The table lists the volume per atom, density and band gap of 7 crystals of space group I4_1/amd that contain silicon, calculated with LDA in GPAW 26.7.0. Measured band gaps are usually larger than those calculated with LDA.

```
crystal	volume per atom (Å³)	density (g/cm³)	band gap (eV)
SiSn2	22.3	6.593	0.0
SrSi2	21.6	3.691	0.0
SiGe2	21.4	4.490	0.4
Si	14.9	3.133	0.0
ZrSiO4	10.6	4.769	4.8
HfSiO4	10.6	7.095	5.4
SiO2	8.5	3.892	6.3
```

A mean band gap of 5.5 eV holds for the 3 crystals that contain oxygen. The rest average 0.1 eV. In general, the band gap decreases as the volume per atom increases, though not in every case. The trend does not always hold. SiGe2 has a larger volume per atom than Si (21.4 Å³ against 14.9 Å³), yet its band gap is larger: 0.4 eV compared with 0.0 eV.